Computed mean nearest-neighbour distance, maximum zone-centre phonon frequency without LO shift and density of selected crystals of two elements

Listed below are the mean nearest-neighbour distance, maximum zone-centre phonon frequency without LO shift and density of 9 crystals of two elements. All values were calculated at the HSE06 level, with the unnamed code used throughout.

```
crystal               mean nearest-neighbour distance (Å)  max. phonon at Γ, no LO shift (cm⁻¹)  density (g/cm³)
Pd5Sn (R32)                                          2.79                                   202           11.531
TiNi3 (Cu3Au type)                                   2.52                                   275            8.202
TiIr3 (Cu3Au type)                                   2.71                                   205           18.392
AlSb (zinc blende)                                   2.67                                   319            4.208
VGa (Cmcm)                                           2.54                                   324            7.218
Be2Si (antifluorite)                                 2.28                                   451            2.087
Re3Ge (Pm-3n)                                        2.51                                   217           18.051
Ti3N (P6_322)                                        2.06                                   597            4.824
PtRh (P4/nmm)                                        2.67                                   244           17.274
```

The density ranges from 2.087 g/cm³ for Be2Si to 18.392 g/cm³ for TiIr3. Where the density is higher, the maximum zone-centre phonon frequency without LO shift is mostly lower. A departure from this tendency is seen for Re3Ge and Pd5Sn. Although the density of Re3Ge (18.051 g/cm³) is higher than that of Pd5Sn (11.531 g/cm³), its maximum zone-centre phonon frequency without LO shift is higher, at 217 cm⁻¹ against 202 cm⁻¹.